**Results for maximum zone-centre phonon frequencies without LO shift of crystals that contain gold**

Below, 7 crystals that contain gold are listed together with their maximum zone-centre phonon frequencies without LO shift, which were obtained from MACE-MPA-0 calculations in MACE 0.3.16. The mean atomic mass in the table is not a result of the calculations but follows from the formula.

```
crystal         structure  max. phonon at Γ, no LO shift (cm⁻¹)  mean atomic mass (u)
NaAuO2              P-3m1                                   345                  63.0
Cs2InAuCl6         Pmn2_1                                   304                  79.0
Al3In3Co2Au2           Pm                                   300                  93.7
MnCoAuGe            F-43m                                   181                  95.9
NiAu2Sn             F-43m                                   129                 142.8
NbAu               P4/mmm                                   129                 144.9
Au2Bi         cubic Laves                                   156                 201.0
```

Where the maximum zone-centre phonon frequency without LO shift is higher, the mean atomic mass is mostly lower. Against the trend, a higher maximum zone-centre phonon frequency without LO shift is found for Au2Bi than for NiAu2Sn (156 cm⁻¹ and 129 cm⁻¹), whereas the mean atomic mass of Au2Bi is higher: 201.0 u, compared with 142.8 u.